## Band gaps of crystals that contain selenium

Listed below are 14 crystals that contain selenium with their band gaps, as calculated with GLLB-SC in GPAW 26.7.0. The crystal structures had been relaxed beforehand with PBEsol. Mean atomic masses were taken from the composition given by each formula and were not part of the calculated results. The calculations did not settle whether each of these crystals can be made. Some of them exist only on paper.

```
crystal      structure  mean atomic mass (u)  band gap (eV)
Na6AsPSe4S4         P1                  43.0           2.16
Mg2Sn2SeS3          Cm                  57.6           1.45
Mg5CdSe6          P3m1                  59.0           3.41
Zn2SeS             R3m                  60.4           2.71
Mg3ZnCd2Se6         Cm                  69.7           2.93
Mg2Zn2Te3Se         Pm                  80.1           1.64
Rb4ZrSe4         P-43m                  83.2           4.88
TaCu3Se4         P-43m                  85.9           2.58
Ag3AsSe3           R3c                  90.8           1.08
Cd4Pb2SeS5        P3m1                  91.9           2.12
ZnCd5TeSe5          Cm                  95.8           1.20
CdPbSe2           R-3m                 119.4           0.82
SnPbTeSe           R3m                 133.1           0.37
SnPb2TeSe2        Imm2                 136.4           0.29
```

The table showed a tendency for crystals of higher mean atomic mass to have a smaller band gap. The tendency did not hold for Rb4ZrSe4 and Na6AsPSe4S4. With a higher mean atomic mass (83.2 u against 43.0 u), Rb4ZrSe4 nevertheless had the larger band gap of the two (4.88 eV against 2.16 eV). TaCu3Se4 and Mg2Sn2SeS3 likewise did not follow the tendency: with 85.9 u against 57.6 u, TaCu3Se4 had the higher mean atomic mass, while its band gap was larger, at 2.58 eV against 1.45 eV for Mg2Sn2SeS3. Rb4ZrSe4 showed the largest band gap in the table (4.88 eV), while the smallest band gap, 0.29 eV, was found for SnPb2TeSe2.